The table lists the band gaps of 13 crystals of space group C2/m, calculated with PBE in VASP. Before these calculations, each structure was relaxed with PBE+D3(BJ). The mean atomic mass is not a calculated result but follows from the formula. As is usual for PBE, the calculated band gaps are expected to be smaller than measured ones.

| crystal | mean atomic mass (u) | band gap (eV) |
|---|---|---|
| NbS2Cl2 | 46 | 1.3 |
| MgCdCl4 | 46 | 3.9 |
| ZrSnN2Cl2 | 51 | 1.3 |
| ZnCdCl4 | 53 | 3.7 |
| Sn3Se2S4 | 71 | 0.8 |
| CdHgCl4 | 76 | 2.3 |
| As2Se3 | 77 | 0.5 |
| NbSe2Br2 | 82 | 0.6 |
| BiSbS3 | 85 | 0.3 |
| GaInSe2 | 86 | 0.7 |
| Hg6Si2O7 | 91 | 1.4 |
| Ni2CuI6 | 105 | 0.0 |
| HfTeSe | 128 | 0.0 |

Crystals with a higher mean atomic mass mostly have a smaller band gap. Hg6Si2O7 runs against this: its mean atomic mass is higher than that of As2Se3 (91 u against 77 u), but its band gap is larger (1.4 eV against 0.5 eV). ZnCdCl4 and NbS2Cl2 also deviate. The mean atomic mass of ZnCdCl4 is higher (53 u against 46 u), but its band gap, 3.7 eV, is larger than the 1.3 eV of NbS2Cl2. The 3 crystals that contain cadmium have a mean band gap of 3.3 eV, the others one of 0.7 eV.